Calculated density of states near the Fermi level, degree of spin polarisation near the Fermi level and maximum atomic spin moment are given for 10 crystals that contain titanium, using optB88-vdW as implemented in SIESTA. Geometry relaxation had been carried out with PBE before these calculations. The formula alone determines the mean atomic mass listed in the table.

```
crystal	DOS within 0.2 eV of the Fermi level (states/eV per atom)	degree of spin polarisation (%)	mean atomic mass (u)	max. spin moment of an atom (μB)
TiVO4 (Cmmm)	0.489	99.7	27	0.94
TiVO4 (I-4m2)	0.542	95.4	27	0.96
KTi2FeO6 (P4/mmm)	0.184	93.3	29	3.84
LaTiAl2O6 (P4/mmm)	0.194	100.0	34	1.06
Ti3FeSi4 (R3)	0.663	4.5	39	0.81
Ti4Cr2CN (P-3m1)	0.631	2.2	40	2.26
Sr2TiRuO6 (I4/m)	0.331	44.2	42	1.16
La2TiFeO6 (P4/mmm)	0.324	41.9	48	2.89
HfTiVN3 (Imm2)	0.516	16.0	53	1.14
TiCo2Ag (P-6m2)	0.859	5.8	68	0.54
```

Crystals with a larger maximum atomic spin moment tend to have a lower density of states near the Fermi level. Compared with TiVO4 (Cmmm), Ti4Cr2CN has a larger maximum atomic spin moment (2.26 μB versus 0.94 μB) and yet a higher density of states near the Fermi level (0.631 states/eV per atom versus 0.489 states/eV per atom). On average, maximum atomic spin moment is 2.51 μB for the 3 crystals that contain iron and 1.15 μB for the rest. Maximum atomic spin moments range from 0.54 μB for TiCo2Ag to 3.84 μB for KTi2FeO6.